# Crystals of two elements, c-axis product of resistivity and mean free path and c-axis Drude plasma energy

Calculated values, PBE in FLEUR: c-axis product of resistivity and mean free path and c-axis Drude plasma energy for 9 crystals of two elements, one row per crystal.

| crystal | c-axis product of resistivity and mean free path (×10⁻¹⁶ Ω m²) | c-axis Drude plasma energy (eV) |
|---|---|---|
| InSn (P4/mmm) | 7.60 | 9.511 |
| CdAg (WC type) | 9.76 | 8.606 |
| PdRu (R-3m) | 4.59 | 7.336 |
| RuMo (R-3m) | 6.35 | 7.308 |
| IrMo (R-3m) | 7.13 | 7.252 |
| NiCu (P4/mmm) | 9.18 | 5.073 |
| AgPt (P4/mmm) | 17.20 | 4.757 |
| TiAl (P4/mmm) | 10.44 | 4.453 |
| WC (WC type) | 29.59 | 3.102 |

The c-axis Drude plasma energy and the c-axis product of resistivity and mean free path tend to move in opposite directions in this table, although a few rows break the pattern. I note CdAg as an exception. Against IrMo, it has the higher c-axis Drude plasma energy (8.606 eV against 7.252 eV), while its c-axis product of resistivity and mean free path is larger (9.76 ×10⁻¹⁶ Ω m² against 7.13 ×10⁻¹⁶ Ω m²). InSn and PdRu also go against the trend. InSn has the higher c-axis Drude plasma energy of the two (9.511 eV against 7.336 eV), but its c-axis product of resistivity and mean free path is larger than that of PdRu (7.60 ×10⁻¹⁶ Ω m² against 4.59 ×10⁻¹⁶ Ω m²). I get the smallest c-axis product of resistivity and mean free path for PdRu (4.59 ×10⁻¹⁶ Ω m²) and the largest c-axis product of resistivity and mean free path for WC (29.59 ×10⁻¹⁶ Ω m²).